### Calculated surface energy, mean nearest-neighbour distance and work function for films with (100) faces

This table gives 10 films with (100) faces with their surface energy, mean nearest-neighbour distance and work function, calculated in VASP 6.6.1 with r2SCAN.

| crystal | crystal structure | film | surface energy (J/m²) | mean nearest-neighbour distance (Å) | work function (eV) |
|---|---|---|---|---|---|
| Hf6CN5(100) | C2/m | 20.3 Å | 1.538 | 2.22 | 2.07 |
| HfSi(100) | Pnma | 6.8 Å | 2.573 | 2.53 | 2.77 |
| Hf2SiC(100) | Imm2 | 9.3 Å | 1.806 | 2.18 | 3.79 |
| KNi2Sb2P2(100) | Immm | 6.3 Å | 0.774 | 2.40 | 3.88 |
| HfNbO4(100) | P-42_1m | 7.2 Å | 1.207 | 1.94 | 3.92 |
| TaWMo(100) | Fmm2 | 6.4 Å | 3.756 | 2.59 | 3.97 |
| YCuAs2(100) | P4/nmm | 5.8 Å | 1.302 | 2.61 | 4.44 |
| HfNi2Si2(100) | I4/mmm | 5.6 Å | 2.424 | 2.32 | 4.65 |
| NiSi(100) | Pmmn | 7.4 Å | 1.660 | 2.29 | 4.96 |
| CrO2(100) | P4_2/mnm | 4.4 Å | 1.248 | 1.80 | 6.31 |

Here work function says little about mean nearest-neighbour distance.